This table gives the outward shift of the neighbours, defect formation energy, maximum shift of a host atom and maximum gap near the Fermi level of 10 point defects in crystals that contain tungsten. The values come from PBE+D3(BJ) calculations run in VASP.

```
crystal    crystal structure                                                                              defect  mean outward shift of neighbours (Å)  defect formation energy (eV)  max. shift of a host atom (Å)  max. gap near the Fermi level (eV)
W2TeSe3                 P3m1                                   Te-on-W antisite (next to 6 Se), cell of 24 atoms                                  0.15                         4.716                           0.21                                 0.3
WMo2Se3S3                 Cm                                 Mo vacancy (next to 2 S and 4 Se), cell of 26 atoms                                 -0.03                         6.006                           0.18                                 0.5
WSe2                P6_3/mmc                                                  Se-on-W antisite, cell of 24 atoms                                  0.08                         5.639                           0.15                                 0.4
W3MoSe2S6                 Cm                                           S vacancy (site 5 of 6), cell of 35 atoms                                 -0.02                         3.327                           0.09                                 0.5
W3MoSe7S                P3m1                                          Se vacancy (site 2 of 7), cell of 35 atoms                                 -0.08                         3.077                           0.09                                 0.5
WMoS4                  P-6m2  S vacancy (next to 3 Mo), −3% biaxial strain in the (0001) plane, cell of 23 atoms                                 -0.03                         2.919                           0.04                                 0.4
WSeS                   P-6m2                                                  Se-on-S antisite, cell of 24 atoms                                  0.03                         0.546                           0.03                                 0.8
WMoSeS3                 P3m1                                    Se-on-S antisite (site 3 of 3), cell of 24 atoms                                  0.02                         0.564                           0.02                                 0.7
WMoSe3S                 P3m1                                                  Mo-on-W antisite, cell of 24 atoms                                  0.00                        -0.387                           0.01                                 0.7
W3MoS8                 P-6m2                                    Mo-on-W antisite (site 1 of 2), cell of 48 atoms                                  0.00                        -0.201                           0.01                                 0.8
```

The 7 crystals that contain molybdenum have a mean maximum shift of a host atom of 0.06 Å. The other crystals have a mean of 0.13 Å. The defect formation energy and the maximum shift of a host atom tend to rise together. Where the defect formation energy is higher, the maximum shift of a host atom is mostly larger too. Against the trend, the maximum shift of a host atom of the Mo vacancy in WMo2Se3S3 is smaller than that of the Te-on-W antisite in W2TeSe3, at 0.18 Å against 0.21 Å. This holds although the defect formation energy of the Mo vacancy in WMo2Se3S3 is higher, at 6.006 eV against 4.716 eV.